# Point defects in crystals that contain tin: density of states near the Fermi level, distance to the site's neighbours and change in volume per atom

This table collects calculated density of states near the Fermi level, distance to the site's neighbours and change in volume per atom for 11 point defects in crystals that contain tin, obtained with PBEsol in the unnamed plane-wave code.

| crystal | crystal structure | defect | DOS within 0.4 eV of the Fermi level (states/eV per atom) | mean distance to neighbours (Å) | change in volume (%) |
|---|---|---|---|---|---|
| Ge9Sn | R3m | In-doped, cell of 40 atoms | 0.09 | 2.5725 | −0.31 |
| Ge5Sn3 | Pm | 8.33% Ga | 0.12 | 2.4764 | −1.58 |
| Si2Ge3Sn5 | R3m | 6.67% Al | 0.14 | 2.5226 | −1.62 |
| Ge2Sn | P3m1 | As-doped, cell of 24 atoms | 0.14 | 2.6244 | 0.91 |
| Ge2SnPb | Pmm2 | 25% In | 0.24 | 2.7630 | −1.12 |
| CuAg2Sn | Pmn2_1 | Ga-doped, cell of 32 atoms | 0.27 | 2.8044 | −1.31 |
| Zr5Sn2C3 | R-3m | B-doped, cell of 30 atoms | 0.29 | 2.3628 | 0.85 |
| SnSb2Te2S2 | R-3m | 14.3% Ag | 0.30 | 2.7450 | −1.33 |
| Au5Sn | R32 | Hf-doped, cell of 24 atoms | 0.34 | 2.9321 | 0.87 |
| Sn4As3 | R-3m | Sb-doped, cell of 28 atoms | 0.35 | 2.9911 | 1.37 |
| Nb4Sn3 | I4/mmm | Al-doped, cell of 35 atoms | 0.56 | 3.1203 | −0.83 |

The largest distance to the site's neighbours belongs to Al-doped Nb4Sn3, at 3.1203 Å, while B-doped Zr5Sn2C3 has the smallest, at 2.3628 Å. As a tendency, the distance to the site's neighbours increases with the density of states near the Fermi level, so crystals with a higher density of states near the Fermi level mostly show a larger distance to the site's neighbours. The tendency does not hold for B-doped Zr5Sn2C3 and As-doped Ge2Sn. Although the density of states near the Fermi level of B-doped Zr5Sn2C3 is higher (0.29 states/eV per atom against 0.14 states/eV per atom), its distance to the site's neighbours is smaller (2.3628 Å against 2.6244 Å). The comparison of SnSb2Te2S2 with 14.3% Ag and Ga-doped CuAg2Sn gives one more exception. For SnSb2Te2S2 with 14.3% Ag, the density of states near the Fermi level is 0.30 states/eV per atom and the distance to the site's neighbours is 2.7450 Å, while for Ga-doped CuAg2Sn they are 0.27 states/eV per atom and 2.8044 Å, so here the higher density of states near the Fermi level comes with a distance to the site's neighbours that is smaller. Grouping the crystals shows that the 5 which contain germanium reach a mean distance to the site's neighbours of 2.5918 Å, against 2.8259 Å for the others.